Calculations with optB88-vdW in SIESTA 5.4.2 gave the mean nearest-neighbour distance and density of states near the Fermi level of 15 crystals of space group P4/mmm, which are collected in this table.

```
crystal,mean nearest-neighbour distance (Å),DOS within 0.2 eV of the Fermi level (states/eV per atom)
AlPt5P,2.57,0.15
GaPt5P,2.56,0.17
WMoSi2Ge2,2.66,0.18
InPt5P,2.58,0.20
CoPtSi4,2.39,0.23
NaSb,3.32,0.35
InAg,3.10,0.35
Ba2TaRuO6,2.17,0.36
HfGa5Co,2.58,0.39
Al4Ni3Pt,2.54,0.40
Ba2TaOsO6,2.18,0.41
MnGa,2.65,0.48
PbBi,3.57,0.54
ZrHfB2,2.44,0.58
La2MgCdAg4,3.11,0.95
```

The mean nearest-neighbour distance and the density of states near the Fermi level appeared unrelated across the table. The mean nearest-neighbour distance of InAg, 3.10 Å, was close to that of La2MgCdAg4, 3.11 Å. Their densities of states near the Fermi level differed clearly, however: 0.35 states/eV per atom against 0.95 states/eV per atom. The mean nearest-neighbour distance showed no steady trend down the group in the series AlPt5P 2.57 Å, GaPt5P 2.56 Å, InPt5P 2.58 Å.